For 10 point defects in crystals that contain oxygen, maximum gap near the Fermi level and maximum atomic spin moment were calculated with MS-B86bl using VASP 6.6.1. The results are listed below. Geometries come from an earlier relaxation with r2SCAN.

```
crystal  crystal structure                      defect  max. gap near the Fermi level (eV)  max. spin moment of an atom (μB)
TaInO4                P2/c  Ir-doped, cell of 24 atoms                                 1.7                               1.1
LiNbO3                 R3c                      25% Si                                 3.1                               1.0
SrWO4               I4_1/a  Lu-doped, cell of 24 atoms                                 3.8                               0.5
Si2N2O              Cmc2_1  Rh-doped, cell of 30 atoms                                 2.7                               0.5
Ca2SnO4               Pbam  Cd-doped, cell of 28 atoms                                 2.2                               0.3
Sr4SnO6               R-3c  Sb-doped, cell of 44 atoms                                 2.7                               0.2
ScVO4               I4_1/a  Pb-doped, cell of 24 atoms                                 2.3                               0.2
Mg2GeO4             spinel   B-doped, cell of 56 atoms                                 3.4                               0.2
Sr3GeO5              P-43m  Bi-doped, cell of 36 atoms                                 1.5                               0.2
SiO2                 I-42d  Ga-doped, cell of 48 atoms                                 6.2                               0.1
```

No clear link between maximum gap near the Fermi level and maximum atomic spin moment appears in these data.